The mean nearest-neighbour distance and density of crystals of space group Cmmm that contain hafnium from calculation

Using UPET 0.3.1, I obtained the mean nearest-neighbour distance and density of 8 crystals of space group Cmmm that contain hafnium at the PET-OMat-S level. These calculated values are listed in the table. Unlike the other columns, the mean atomic mass is not a result of the calculations but is fixed by the formula.

```
crystal     mean atomic mass (u)  mean nearest-neighbour distance (Å)  density (g/cm³)
ScHf                      111.72                                3.105            8.024
HfSnSe4                   102.18                                2.666            6.164
HfSn2Pb3S9                 88.40                                2.609            5.637
ZrHf2TaN4                  85.65                                2.240           12.354
ZrHf2NbN4                  74.64                                2.257           10.683
ZrHf2VN4                   69.40                                2.219           10.318
ZrHfTi2N2                  65.58                                2.147            7.708
Hf3SnO8                    65.18                                2.198            9.834
```

I observe a general tendency for the mean nearest-neighbour distance to be larger in crystals whose mean atomic mass is higher, with some exceptions. This does not hold for ZrHf2TaN4 and ZrHf2NbN4. Although ZrHf2TaN4 has the higher mean atomic mass (85.65 u against 74.64 u), its mean nearest-neighbour distance (2.240 Å) is smaller than that of ZrHf2NbN4 (2.257 Å). The calculated mean nearest-neighbour distance is smallest for ZrHfTi2N2, with 2.147 Å, and largest for ScHf, with 3.105 Å.